Here we have calculated the volume per atom and density for 18 crystals of space group Pmm2 that contain phosphorus, using PBEsol as the method and GPAW 26.7.0 as the program, and collected the results in a table. The values of mean atomic mass are not outcomes of the calculations but follow from the formula of each crystal.

| crystal | mean atomic mass (u) | volume per atom (Å³) | density (g/cm³) |
|---|---|---|---|
| Ta2ReMoP4 | 96.0 | 14.694 | 10.8 |
| TaNbAsP | 94.9 | 16.308 | 9.7 |
| Cu3Ag3SnP | 83.0 | 15.240 | 9.0 |
| TaWMo4P6 | 77.9 | 14.398 | 9.0 |
| TaNbP2 | 84.0 | 15.553 | 9.0 |
| Pd3AsP | 85.0 | 17.759 | 8.0 |
| Co2Ni2As3P | 61.4 | 13.191 | 7.7 |
| Al2In2Bi3P | 117.7 | 31.215 | 6.3 |
| Be3BiP | 53.4 | 16.154 | 5.5 |
| Ga4Sb3P | 84.4 | 26.350 | 5.3 |
| AlBiAsP | 85.5 | 27.121 | 5.2 |
| GaInSbP | 84.3 | 26.876 | 5.2 |
| BaPbPBr | 113.9 | 42.753 | 4.4 |
| SrPbPBr | 101.4 | 39.994 | 4.2 |
| CaPbPBr | 89.5 | 36.962 | 4.0 |
| Al4SbAs2P | 51.3 | 23.725 | 3.6 |
| ScAlAsP | 44.5 | 24.087 | 3.1 |
| Na2PC2N | 19.2 | 19.196 | 1.7 |

Of all the crystals listed, BaPbPBr has the largest volume per atom (42.753 Å³) and Co2Ni2As3P the smallest (13.191 Å³). In most cases, the crystal with the higher density of a pair is also the one whose volume per atom is smaller, so one property tends to fall as the other rises. We should not expect the rule to hold for every pair. For Al2In2Bi3P and Na2PC2N, the density values are 6.3 g/cm³ and 1.7 g/cm³, so Al2In2Bi3P has the higher one, but the volume per atom values are 31.215 Å³ and 19.196 Å³, and the volume per atom of Al2In2Bi3P is larger. It may seem surprising that Al2In2Bi3P is denser than Na2PC2N when its volume per atom is larger. The reason is simply that its mean atomic mass, 117.7 u, is higher than that of Na2PC2N, 19.2 u. Because density is this mass divided by the volume per atom, the heavier atoms more than make up for the extra room. Among the crystals listed, 3 contain lead. Their volume per atom averages 39.903 Å³, compared with 20.124 Å³ for the others. It is worth remembering that such calculations say nothing about whether each of these crystals can be produced, and a few of them exist only on paper.